Below are the density and volume per atom of 10 crystals that contain boron. We calculated them with SevenNet-0+D3(BJ), using SevenNet.

| crystal | density (g/cm³) | volume per atom (Å³) |
|---|---|---|
| AuBS2 (I-42d) | 7.316 | 15.4 |
| GaBSb2 (P-4m2) | 6.040 | 22.3 |
| B2SbAs (Pmm2) | 5.752 | 15.8 |
| B2SbAs (P3m1) | 5.750 | 15.8 |
| AlBAs2 (R3m) | 4.384 | 17.8 |
| CuBS2 (I-42d) | 4.184 | 13.7 |
| BN (zinc blende) | 3.529 | 5.8 |
| GaBP2O8 (P-4) | 3.040 | 12.3 |
| ScB5N6 (Amm2) | 2.688 | 9.4 |
| AlB5N6 (Amm2) | 2.403 | 9.5 |

Of all the crystals here, AuBS2 has the highest density: 7.316 g/cm³. At the other end sits AlB5N6, with 2.403 g/cm³. On the whole, a crystal with a larger volume per atom also has a higher density. This is a tendency, not a law. Compare AlBAs2 and AuBS2. AlBAs2 has the larger volume per atom, 17.8 Å³ against 15.4 Å³. But its density, 4.384 g/cm³, is lower than the 7.316 g/cm³ of AuBS2. Density is mass per atom over volume per atom. Using u and Å³, the conversion factor to g/cm³ is 1.6605.